## Table of minimum direct gaps for crystals of space group I-42d

GPAW calculations with PBE0@PBE supplied the minimum direct gaps of the 9 crystals of space group I-42d tabulated below. The crystal structures had been relaxed with PBEsol before these calculations. Being fixed by the formula, the mean atomic mass is listed for reference and was not calculated.

| crystal | minimum direct gap (eV) | mean atomic mass (u) |
|---|---|---|
| AlInAs2 | 2.121 | 72.91 |
| ZnSiAs2 | 2.367 | 60.83 |
| MgSiP2 | 2.551 | 28.58 |
| AgGaS2 | 2.883 | 60.43 |
| LiInTe2 | 2.884 | 94.24 |
| InAlN2 | 3.129 | 42.45 |
| MgCdSe2 | 3.147 | 73.66 |
| La2PbS4 | 4.088 | 87.61 |
| SiS2 | 4.798 | 30.74 |

Of the crystals listed, SiS2 has the largest minimum direct gap, 4.798 eV, and AlInAs2 the smallest, 2.121 eV. No clear relation between mean atomic mass and minimum direct gap appears in this table. Split by whether they contain sulfur, the crystals give mean minimum direct gaps of 3.923 eV for the 3 that do and 2.700 eV for the others.